Each row of the table below is one of 9 crystals of three elements. The columns give the elastic constant C13 and minimum direct gap, which we calculated with r2SCAN+D3(BJ) in VASP.

```
crystal          C13 (GPa)  minimum direct gap (eV)
MgSnAs2 (I-42d)       46.4                      1.1
InBN2 (P-4m2)        158.6                      1.1
CSO (R3m)              0.8                      5.2
La2GeI2 (R-3m)        10.8                      0.6
MgSiAs2 (I-42d)       57.2                      1.5
GaInS2 (P-6m2)         9.2                      1.6
CdPSe3 (R-3)           9.1                      2.0
Be2AsI (P3m1)          3.5                      2.5
La2GeCl2 (R-3m)       13.2                      0.7
```

When we sorted the crystals by minimum direct gap, the elastic constant C13 mostly went the other way: where the minimum direct gap was larger, the elastic constant C13 was usually lower. The trend breaks for MgSiAs2 and La2GeI2. Although the minimum direct gap of MgSiAs2 is larger (1.5 eV, compared with 0.6 eV for La2GeI2), the elastic constant C13 of MgSiAs2 is higher (57.2 GPa, compared with 10.8 GPa). Looking down the elastic constant C13 column, we found the largest value for InBN2 (158.6 GPa) and the smallest for CSO (0.8 GPa).